Elastic constant C44 and band gap for a set of crystals of three elements

The table below lists the elastic constant C44 and band gap of 14 crystals of three elements, as calculated with WC in SIESTA 5.4.2.

```json
[
  {"crystal": "YScN2", "structure": "P4/mmm", "C44 (GPa)": 143.0, "band gap (eV)": 0.00},
  {"crystal": "ScInN2", "structure": "P4/mmm", "C44 (GPa)": 130.5, "band gap (eV)": 0.46},
  {"crystal": "Y2GaN3", "structure": "I4/mmm", "C44 (GPa)": 105.3, "band gap (eV)": 0.60},
  {"crystal": "MgZnO2", "structure": "P-4m2", "C44 (GPa)": 65.4, "band gap (eV)": 1.95},
  {"crystal": "HfRuTe", "structure": "half-Heusler", "C44 (GPa)": 57.1, "band gap (eV)": 0.27},
  {"crystal": "AlGa2As3", "structure": "I-4m2", "C44 (GPa)": 52.5, "band gap (eV)": 0.83},
  {"crystal": "AlGa2Sb3", "structure": "I-4m2", "C44 (GPa)": 38.4, "band gap (eV)": 0.35},
  {"crystal": "LiSbSe2", "structure": "R-3m", "C44 (GPa)": 31.4, "band gap (eV)": 0.55},
  {"crystal": "ZnSnSb2", "structure": "I-42d", "C44 (GPa)": 29.1, "band gap (eV)": 0.00},
  {"crystal": "PtTeS", "structure": "F-43m", "C44 (GPa)": 27.2, "band gap (eV)": 0.57},
  {"crystal": "Hg3TeS2", "structure": "I-4m2", "C44 (GPa)": 20.8, "band gap (eV)": 0.00},
  {"crystal": "Zn2TeSe", "structure": "R3m", "C44 (GPa)": 20.5, "band gap (eV)": 0.54},
  {"crystal": "RbTlTe2", "structure": "P6_3/mmc", "C44 (GPa)": 12.4, "band gap (eV)": 0.00},
  {"crystal": "HfVF6", "structure": "Fm-3m", "C44 (GPa)": 6.1, "band gap (eV)": 1.59}
]
```

The elastic constant C44 ranges from 6.1 GPa for HfVF6 to 143.0 GPa for YScN2. For the crystals listed here, the elastic constant C44 cannot be predicted from the band gap in any clear way. Averaged over the 3 crystals that contain nitrogen, the elastic constant C44 comes to 126.3 GPa, against 32.8 GPa for the crystals that do not.